## Maximum atomic spin moments of crystals that contain copper

This section reports the maximum atomic spin moments of 18 crystals that contain copper. The values were computed at the PBEsol level using VASP. Each crystal structure had first been relaxed using PBE. The mean atomic mass is determined by the formula and does not depend on the calculations. Not all of these crystals are necessarily possible to make. Calculations of this kind cannot show this, and some crystals exist only on paper.

```
crystal      structure  mean atomic mass (u)  max. spin moment of an atom (μB)
CuO2             Fd-3m                  31.8                               0.3
CuCrO2            R-3m                  36.9                               2.9
K2FeCuCl6       P4/mmm                  41.0                               3.7
CuSnO3             R-3                  46.1                               0.6
FeCu2GeS4        I-42m                  48.0                               3.1
Mn3CuN           P-4m2                  48.5                               2.8
MnNi4Cu3        I4/mmm                  60.0                               3.3
Co3NiCu2          C2/m                  60.4                               1.7
Mn3Zn4Cu         Im-3m                  61.2                               3.3
Co2Cu3            R-3m                  61.7                               1.6
CrAlCuSb          P2_1                  66.1                               1.9
Co3Ni2CuRh2       Fmm2                  70.4                               1.8
CoNi2Cu3Rh2       Fmm2                  71.6                               1.7
Cu2Ru3           P-3m1                  86.1                               0.8
Mn2In8NiCu        P422                  95.9                               2.9
Mn2ZnIn8Cu        P422                  96.4                               3.2
Mn2In8CuAg        P422                 100.0                               3.2
Mn2In8CuAu        P422                 107.4                               3.3
```

The mean atomic mass does not follow the maximum atomic spin moment in any evident way. The maximum atomic spin moment ranges from 0.3 μB for CuO2 to 3.7 μB for K2FeCuCl6. Averaged over the 7 crystals that contain manganese, the maximum atomic spin moment is 3.1 μB. The remaining crystals average 1.8 μB.